# Calculated density of states near the Fermi level, maximum atomic spin moment and degree of spin polarisation near the Fermi level of crystals that contain iron

We calculated the density of states near the Fermi level, maximum atomic spin moment and degree of spin polarisation near the Fermi level of 7 crystals that contain iron with PBE, using CP2K, and collected the results in the table. The structures used here come from an earlier relaxation with LDA, a different method. The mean atomic mass is not a calculated result. It follows directly from the formula.

```
crystal    structure  DOS within 0.2 eV of the Fermi level (states/eV per atom)  max. spin moment of an atom (μB)  degree of spin polarisation (%)  mean atomic mass (u)
Fe5Ni2Pt3       P2/m                                                      0.562                              2.82                             36.1                 98.19
Fe3CoNiPt       P3m1                                                      0.775                              2.69                             46.4                 80.04
Fe3Co4Pt      I4/mmm                                                      0.589                              2.79                             50.8                 74.79
Fe7Co          Im-3m                                                      0.801                              2.36                             31.0                 56.23
Fe7Ni           C2/m                                                      0.964                              2.27                              9.3                 56.20
La2AlFeO6      Fm-3m                                                      0.253                              3.92                              1.6                 45.66
Fe2SiO4        I-42m                                                      0.549                              3.71                             99.8                 29.11
```

Start with the extremes: the degree of spin polarisation near the Fermi level is highest for Fe2SiO4, at 99.8 %, and lowest for La2AlFeO6, at 1.6 %. The degree of spin polarisation near the Fermi level does not follow the density of states near the Fermi level in any clear way here.